For each of the 14 arsenic-doped crystals that contain tellurium below, the maximum gap near the Fermi level and distance to the site's neighbours were calculated with PBE, using GPAW.

\begin{tabular}{lrrrr}
\hline
crystal & crystal structure & defect & max. gap near the Fermi level (eV) & mean distance to neighbours (Å) \\
\hline
Cd2TeS & P-4m2 & As-doped, cell of 32 atoms & 0.360 & 2.6144 \\
BiSb3Te6 & – & As-doped, sheet, cell of 20 atoms & 0.725 & 2.7729 \\
Cs3TeF & Pm-3m & As-doped, cell of 35 atoms & 1.260 & 4.1681 \\
Li3SbTe4 & P-43m & As-doped, cell of 32 atoms & 0.386 & 2.7456 \\
GeBi2Te4 & – & As-doped, sheet, cell of 28 atoms & 0.594 & 2.8286 \\
Na2Te & Pnma & As-doped, cell of 24 atoms & 1.146 & 3.1783 \\
ZnCdTeSe & R3m & As-doped, cell of 28 atoms & 0.657 & 2.5508 \\
Bi3SbTe6 & – & As-doped, sheet, cell of 20 atoms & 0.628 & 3.1159 \\
ZnCd3Te4 & P-43m & As-doped, cell of 32 atoms & 0.658 & 2.5742 \\
KLiTe & P4/nmm & As-doped, −1\% biaxial strain in the (001) plane, cell of 24 atoms & 2.012 & 2.7281 \\
Al2TeSe & – & As-doped, sheet, cell of 36 atoms & 1.179 & 2.4214 \\
Zn2TeSe & P-4m2 & As-doped, cell of 32 atoms & 0.860 & 2.4218 \\
Ge2SnTe2Se & P3m1 & As-doped, cell of 24 atoms & 0.359 & 2.6110 \\
Cs2Na2TeS & P4mm & As-doped, cell of 24 atoms & 1.214 & 3.0955 \\
\hline
\end{tabular}

As-doped KLiTe has the largest maximum gap near the Fermi level in the table, at 2.012 eV, while As-doped Ge2SnTe2Se has the smallest, at 0.359 eV. In this table there is no clear relation between the distance to the site's neighbours and the maximum gap near the Fermi level. The distance to the site's neighbours of As-doped BiSb3Te6, 2.7729 Å, is close to that of As-doped KLiTe, 2.7281 Å. Their maximum gap near the Fermi level, however, is quite different, at 0.725 eV and 2.012 eV.